**Calculation of volume per atom, density and density of states near the Fermi level for crystals that contain selenium**

In the table, calculated values of the volume per atom, density and density of states near the Fermi level are given for 12 crystals that contain selenium. The calculations were performed with Quantum ESPRESSO at the rev-vdW-DF2 level. The column for the mean atomic mass is given by the formula and does not depend on the calculations.

```
crystal,volume per atom (Å³),density (g/cm³),DOS within 0.2 eV of the Fermi level (states/eV per atom),mean atomic mass (u)
TaSeS (R3m),20.7,7.82,0.79,97.3
WMoSe6 (Amm2),24.6,6.37,0.48,94.2
GeSe (NiAs type),22.9,5.50,0.14,75.8
Se2C (P6_3/mmc),16.2,5.81,0.64,56.7
HfSnTe2Se2 (Pm),29.3,6.71,0.27,118.4
TaCrSe2S2 (P3m1),19.1,6.61,0.50,75.8
Se2C (CdI2 type),16.6,5.67,0.61,56.7
AlAuTeSe (P4/nmm),23.4,7.64,0.25,107.6
GaSe (P6_3/mmc),25.0,4.94,0.41,74.3
Nb2SeS3 (P3m1),20.2,4.95,0.91,60.2
CdSiTe2Se (R3m),26.2,6.02,0.40,94.9
Hf2Te2SeS (P3m1),26.8,7.48,0.19,120.5
```

The highest density of states near the Fermi level in the table is found for Nb2SeS3 (0.91 states/eV per atom), and the lowest for GeSe (0.14 states/eV per atom). Crystals with a higher density of states near the Fermi level tend to have a smaller volume per atom.

A departure from this tendency is seen for CdSiTe2Se and GeSe. Although the density of states near the Fermi level of CdSiTe2Se (0.40 states/eV per atom) is higher than that of GeSe (0.14 states/eV per atom), its volume per atom is larger, at 26.2 Å³ against 22.9 Å³. The mean density of states near the Fermi level is 0.28 states/eV per atom for the 4 crystals that contain tellurium and 0.56 states/eV per atom for those that do not.